Below, 7 films with (110) faces are listed together with their electron affinity and mean nearest-neighbour distance. All values were obtained from calculations with PBE in VASP.

| crystal | crystal structure | film | electron affinity (eV) | mean nearest-neighbour distance (Å) |
|---|---|---|---|---|
| LiBO2(110) | I-42d | 4.5 Å | 1.1 | 1.52 |
| LiSi2N3(110) | Cmc2_1 | 9.2 Å | 1.9 | 1.75 |
| AlN(110) | zinc blende | 9.3 Å | 3.1 | 1.86 |
| InN(110) | zinc blende | 5.3 Å | 4.6 | 2.11 |
| Sc3In2N5(110) | I4/mmm | 9.2 Å | 3.5 | 2.22 |
| NiPt3S4(110) | Pmmm | 14.9 Å | 5.3 | 2.25 |
| CdSe(110) | zinc blende | 8.8 Å | 4.4 | 2.63 |

A general tendency is observed for the electron affinity and the mean nearest-neighbour distance to rise together. An exception is formed by InN(110) and Sc3In2N5(110): InN(110) has the larger electron affinity (4.6 eV against 3.5 eV), yet its mean nearest-neighbour distance is smaller (2.11 Å against 2.22 Å). Values of electron affinity extend from 1.1 eV, calculated for LiBO2(110), up to 5.3 eV, calculated for NiPt3S4(110).